This table gives the mean nearest-neighbour distance and density of 17 crystals of space group C2/m. The figures were calculated, using MACE-MPA-0+D3(BJ) within MACE. Bear in mind that the mean atomic mass is a property of the formula alone and not an output of the calculations.

```
crystal      mean nearest-neighbour distance (Å)  mean atomic mass (u)  density (g/cm³)
MgZnH4O4                                  1.1989                    16             3.24
Al2O3                                     1.7946                    20             3.57
V2Zn2O7                                   1.7972                    31             4.17
K3GaO3                                    2.2002                    34             3.13
In2Si2O7                                  1.7272                    36             4.91
Ga2O3                                     1.8756                    37             5.81
MgZnCl4                                   2.4810                    39             2.98
Sc3AlIn2N6                                2.1842                    40             5.86
Sc2AlIn2N5                                2.1725                    42             6.14
ScAl2Ag3O6                                1.9959                    43             5.95
Ce3TiO8                                   2.1970                    50             6.68
Rb3GaO3                                   2.2641                    53             4.42
Ca2TaBiO6                                 2.1002                    57             6.68
Mg3Zn2Pb3S8                               2.5841                    68             5.47
Cs3GaO3                                   2.3358                    74             5.21
YBr3                                      2.8034                    82             3.94
BiBr                                      2.9559                   144             6.74
```

Of the crystals listed, BiBr has the largest mean nearest-neighbour distance (2.9559 Å) and MgZnH4O4 the smallest (1.1989 Å). There is a tendency, rather than a strict rule, for a larger mean nearest-neighbour distance to accompany a higher mean atomic mass. One case running against this is MgZnCl4, whose mean nearest-neighbour distance (2.4810 Å) exceeds that of Ca2TaBiO6 (2.1002 Å) while its mean atomic mass (39 u) is lower than that of Ca2TaBiO6 (57 u). Consider K3GaO3 2.2002 Å, Rb3GaO3 2.2641 Å, Cs3GaO3 2.3358 Å. Here a single element moves down its group, and with each step the mean nearest-neighbour distance becomes larger.